**Crystals of space group I-4m2: elastic constant C33, elastic constant C13 and elastic constant C44**

Calculated values of elastic constant C33, elastic constant C13 and elastic constant C44 are given for 11 crystals of space group I-4m2. All calculations were carried out in ABINIT 10.8.3 at the PBEsol level.

```
crystal    C33 (GPa)  C13 (GPa)  C44 (GPa)
Zn2CdS3           98         62      37.13
MgZn2Se2S         86         52      29.43
Al2GaSb3          80         39      38.14
HfGeO4           262        140      45.56
Ga2InP3          120         58      54.99
Be2CdS3          137         65      46.03
Zn2HgSe2S         82         51      32.85
Zn2CdSe2S         87         54      32.49
AlGa2AsP2        122         58      59.86
Zn2HgTe3          64         39      27.18
AlGa2SbP2        106         53      50.51
```

The elastic constant C44 ranges from 27.18 GPa for Zn2HgTe3 to 59.86 GPa for AlGa2AsP2. For most crystals in the table, a higher elastic constant C44 is accompanied by a higher elastic constant C33. One deviation is found for Al2GaSb3 and Zn2CdSe2S. The elastic constant C44 is 38.14 GPa for Al2GaSb3 and 32.49 GPa for Zn2CdSe2S, while the elastic constant C33 is 80 GPa and 87 GPa, so the elastic constant C33 of Al2GaSb3 is lower despite its higher elastic constant C44. Another exception is given by Ga2InP3 and HfGeO4. Although the elastic constant C44 of Ga2InP3 is higher than that of HfGeO4 (54.99 GPa against 45.56 GPa), the elastic constant C33 of Ga2InP3 is lower (120 GPa against 262 GPa). The elastic constant C44 of HfGeO4 is 45.56 GPa and that of Be2CdS3 is 46.03 GPa, so the two are close in this respect. Their elastic constant C33, however, is 262 GPa and 137 GPa respectively.